**The band gaps of crystals of space group C2**

Calculations with PBE in GPAW gave the band gaps of 10 crystals of space group C2. The table below shows the results. The mean atomic mass depends only on the formula. The calculations do not affect it.

```
crystal	band gap (eV)	mean atomic mass (u)
Cu3Pd7	0.000	93.56
In2Au3Pb	0.000	171.29
HfSi2GeO8	4.400	36.27
TeSe	0.429	103.29
Hf2GeO6	4.359	58.40
Nb4AsP3	0.000	67.43
In2Cu2TeSe2S	0.000	84.29
LaTa2AlO8	3.466	54.65
GeTe4C	0.319	99.17
Al7Sb4P3	1.203	54.92
```

The band gap and the mean atomic mass tend to move in opposite directions. A larger band gap usually goes with a lower mean atomic mass. The tendency does not hold for TeSe and Nb4AsP3. The band gap of TeSe is larger: 0.429 eV against 0.000 eV. But its mean atomic mass is higher: 103.29 u against 67.43 u.

The band gap of GeTe4C, 0.319 eV, is larger than the 0.000 eV of In2Cu2TeSe2S. Even so, the mean atomic mass of GeTe4C is higher, at 99.17 u compared with 84.29 u for In2Cu2TeSe2S. This is also an exception. The table holds 3 crystals that contain oxygen. The mean band gap is 4.075 eV for these and 0.279 eV for the rest.

Calculations with PBE usually underestimate band gaps compared with measurement.